Table of lattice parameters a for crystals of space group Cmcm that contain nitrogen

This table gives calculated lattice parameters a for 6 crystals of space group Cmcm that contain nitrogen. The method is PBEsol, and the calculations were done in SIESTA 5.4.2. The mean atomic mass comes from the formula alone, not from the calculations.

```
crystal  mean atomic mass (u)   a (Å)
BiCN2F                  53.60  3.7095
LaCN2F                  39.59  3.8598
Zr3N2O3                 43.71  4.0337
YSc2N3                  36.81  4.6300
YGa2N3                  45.06  4.6452
YScInN3                 48.45  4.7047
```

YScInN3 has the largest lattice parameter a in the table, 4.7047 Å. The smallest lattice parameter a belongs to BiCN2F, at 3.7095 Å. Knowing the mean atomic mass of a crystal here says little about its lattice parameter a. Crystals that contain yttrium, 3 in all, average 4.6600 Å in lattice parameter a, against 3.8677 Å for the rest.